In this example we look at 12 crystals of space group Pm. For each of them the table gives the effective electron mass and minimum direct gap, all calculated with PBE using Quantum ESPRESSO.

| crystal | electron mass (mₑ) | minimum direct gap (eV) |
|---|---|---|
| Y2SiGeO7 | 0.52 | 4.25 |
| LaYSc2O6 | 1.13 | 3.51 |
| ZrGe3O8 | 0.57 | 3.26 |
| Sc2AlGaN4 | 0.34 | 2.69 |
| HfSi2GeO8 | 0.52 | 2.01 |
| TiSnPb2O6 | 0.60 | 1.87 |
| Mg2ZnCdO4 | 0.25 | 1.25 |
| MgZn2CdTe4 | 0.10 | 1.15 |
| Cu5AgI6 | 0.15 | 1.03 |
| AlGa5As3P3 | 0.07 | 0.95 |
| Si2GePbO8 | 0.32 | 0.75 |
| Hg5PbS6 | 0.22 | 0.52 |

If we sort the table by minimum direct gap, Y2SiGeO7 comes out on top with 4.25 eV, and Hg5PbS6 sits at the bottom with 0.52 eV. There is a clear trend between the minimum direct gap and the effective electron mass. On the whole, the crystals with a larger minimum direct gap also show a larger effective electron mass. We should not expect the rule to hold for every pair. For MgZn2CdTe4 and Si2GePbO8, the minimum direct gap values are 1.15 eV and 0.75 eV, so MgZn2CdTe4 has the larger one, but the effective electron mass values are 0.10 mₑ and 0.32 mₑ, and the effective electron mass of MgZn2CdTe4 is smaller. Averaged over the 3 crystals that contain lead, the minimum direct gap is 1.05 eV. For all the other crystals, the average is 2.23 eV. Calculations like these cannot tell us whether every one of these crystals can actually be made, and some of them exist only on paper.